### Table of crystals of two elements with mean nearest-neighbour distances

What follows is a table of 9 crystals of two elements. The mean nearest-neighbour distances in it were calculated at the WC level with GPAW 26.7.0. Only the mean atomic mass is not a result of the calculations, since it is just the formula weight divided by the number of atoms.

| crystal | structure | mean nearest-neighbour distance (Å) | mean atomic mass (u) |
|---|---|---|---|
| Ag3Pt | Cu3Au type | 2.8427 | 130 |
| NbAs | rock salt | 2.6101 | 84 |
| NiF2 | rutile | 1.9810 | 32 |
| AlCu | R-3m | 2.5865 | 45 |
| VN | rock salt | 2.0465 | 32 |
| HfN | rock salt | 2.2560 | 96 |
| SnO2 | P4_2/nmc | 2.0285 | 50 |
| Ta2O5 | Cmmm | 1.9374 | 63 |
| Nb3Sb | Pm-3n | 2.6964 | 100 |

There is a general tendency for the mean nearest-neighbour distance to be larger when the mean atomic mass is higher, but it is a tendency, not a strict rule. Compare Ta2O5 with VN. Although Ta2O5 has the higher mean atomic mass, 63 u against 32 u, its mean nearest-neighbour distance of 1.9374 Å is smaller than that of VN, 2.0465 Å. The largest mean nearest-neighbour distance in the table belongs to Ag3Pt (2.8427 Å). The smallest belongs to Ta2O5 (1.9374 Å).